# Results for crystals that contain cadmium: net spin moment per atom outside the frozen 4f shells and volume per atom

This entry records the net spin moment per atom outside the frozen 4f shells and volume per atom of 6 crystals that contain cadmium. The values came from PBE+U calculations run in VASP. Mean atomic mass was not a result of the runs. It was worked out from each formula.

| crystal | mean atomic mass (u) | net moment per atom, without frozen 4f (μB) | volume per atom (Å³) |
|---|---|---|---|
| TmV3CdO8 (Cc) | 43.2 | 0.3 | 12.6 |
| GdTbCd8Pd2 (Cmmm) | 119.0 | 0.6 | 22.6 |
| Eu4DyCd24 (I-43m) | 119.6 | 1.0 | 25.1 |
| NdEu2Cd11 (Immm) | 120.3 | 1.0 | 26.1 |
| NdGdCd2Rh2 (Pnma) | 122.0 | 0.0 | 22.1 |
| Eu3Ho5Cd2Rh2 (F-43m) | 142.6 | 1.9 | 28.2 |

A larger volume per atom tended to go with a larger net spin moment per atom outside the frozen 4f shells in this table. One case ran the other way: NdGdCd2Rh2, with the larger volume per atom (22.1 Å³ against 12.6 Å³ for TmV3CdO8), had a net spin moment per atom outside the frozen 4f shells of 0.0 μB, smaller than the 0.3 μB of TmV3CdO8. Mean net spin moment per atom outside the frozen 4f shells: 1.3 μB for the 3 crystals that contain europium, 0.3 μB for the others. The largest net spin moment per atom outside the frozen 4f shells in the table was found for Eu3Ho5Cd2Rh2, at 1.9 μB. The smallest net spin moment per atom outside the frozen 4f shells was that of NdGdCd2Rh2, at 0.0 μB.